# Fermi velocity and density of states near the Fermi level for a set of elemental crystals

Listed here are the Fermi velocity and density of states near the Fermi level of 18 elemental crystals. All values were obtained from PBEsol calculations run in FLEUR. The crystal structures had been relaxed beforehand with r2SCAN, a different method from the one used here.

```
crystal  structure  mean Fermi velocity (×10⁵ m/s)  DOS within 0.2 eV of the Fermi level (states/eV per atom)
Cu             hcp                           9.460                                                       0.33
Y             R-3m                           2.439                                                       1.74
Al        P6_3/mmc                          12.965                                                       0.39
Mg             fcc                          10.863                                                       0.48
Sn        I4_1/amd                          12.568                                                       0.48
Si           Pm-3m                          13.330                                                       0.43
La             fcc                           3.918                                                       1.95
Au             hcp                          12.835                                                       0.30
W              fcc                           4.786                                                       1.28
Ir             fcc                           7.829                                                       0.92
Sn          I4/mmm                          14.830                                                       0.55
Nb             fcc                           4.901                                                       1.53
Fe             bcc                           3.837                                                       0.99
Ru             fcc                           6.834                                                       1.07
Sb           Pm-3m                          15.786                                                       0.49
Bi           Pm-3m                          16.711                                                       0.57
Sn           Pm-3m                          13.231                                                       0.59
Ti             fcc                           3.358                                                       1.74
```

The highest Fermi velocity in the table is found for Bi (16.711 ×10⁵ m/s), and the lowest Fermi velocity for Y (2.439 ×10⁵ m/s). A higher density of states near the Fermi level mostly goes together with a lower Fermi velocity in this table. A counterexample is given by Bi and Cu. Although Bi has the higher density of states near the Fermi level (0.57 states/eV per atom against 0.33 states/eV per atom), a higher Fermi velocity is obtained for it (16.711 ×10⁵ m/s against 9.460 ×10⁵ m/s). The same is seen when Sb is compared with Au. Although the density of states near the Fermi level of Sb is higher (0.49 states/eV per atom vs. 0.30 states/eV per atom), the Fermi velocity of Sb is higher, at 15.786 ×10⁵ m/s compared with 12.835 ×10⁵ m/s for Au. The 3 crystals that contain tin have a mean Fermi velocity of 13.543 ×10⁵ m/s. For the remaining crystals it is 8.657 ×10⁵ m/s.